Calculated change in volume per atom and distance to the site's neighbours of point defects in crystals that contain platinum

We calculated the change in volume per atom and distance to the site's neighbours for 10 point defects in crystals that contain platinum and collected the results in the table below. The method was SevenNet-0, and the program was SevenNet.

```
crystal	crystal structure	defect	change in volume (%)	mean distance to neighbours (Å)
Al2Pt	antifluorite	Zn-doped, cell of 24 atoms	0.52	2.6556
NiPt3	Cu3Au type	16.7% Zn	-1.39	2.7305
Al4CuPt	R-3m	Sn-doped, cell of 24 atoms	2.23	2.8578
PdPtSi2	Pmc2_1	Cu-doped, cell of 32 atoms	-0.61	2.6620
FeNiPt2	P4/mmm	12.5% Al	1.38	2.6777
Pt2Si3	P6_3/mmc	Pd-doped, cell of 30 atoms	0.83	2.5924
BaPtP	P2_13	12.5% K	-0.58	3.7107
PtS	P4_2/mmc	As-doped, −0.75% biaxial strain in the (001) plane, cell of 32 atoms	0.58	2.4083
MnPt5P	P4/mmm	Ag-doped, cell of 28 atoms	0.67	2.6384
Fe3Ni4Pd4Pt	Pm	25% Ag	2.13	2.7399
```

Of all the crystals, BaPtP with 12.5% K had the largest distance to the site's neighbours (3.7107 Å), while As-doped PtS had the smallest (2.4083 Å). We looked for a trend between the change in volume per atom and the distance to the site's neighbours and did not find one in this table.